### Table of formation energy, density and volume per atom for crystals that contain hafnium

Below are 7 crystals that contain hafnium. For each, the formation energy, density and volume per atom were calculated. The calculations used PET-MAD-S 1.6 in UPET.

| crystal | structure | formation energy (eV/atom) | density (g/cm³) | volume per atom (Å³) |
|---|---|---|---|---|
| ZrHf9 | P-6m2 | -0.001 | 12.46 | 22.624 |
| HfPdGe2 | P4/mmm | -0.471 | 10.89 | 16.392 |
| ZrHf2C3 | Immm | -1.101 | 10.54 | 12.714 |
| Zr3Hf2Si2N3 | Immm | -1.148 | 8.11 | 14.929 |
| HfS2 | P4_2/nmc | -1.552 | 6.51 | 20.624 |
| HfTiNbN3 | Imm2 | -1.690 | 9.34 | 10.703 |
| Zr4HfN5 | Immm | -1.968 | 8.44 | 12.062 |

In most pairs of crystals, the one with the larger volume per atom also has the higher formation energy. Check HfS2 and ZrHf2C3 for yourself. HfS2 has the larger volume per atom (20.624 Å³, against 12.714 Å³ for ZrHf2C3), yet its formation energy (-1.552 eV/atom) is lower than that of ZrHf2C3 (-1.101 eV/atom). The crystals that contain nitrogen number 3. They have a mean formation energy of -1.602 eV/atom. For the rest it is -0.781 eV/atom.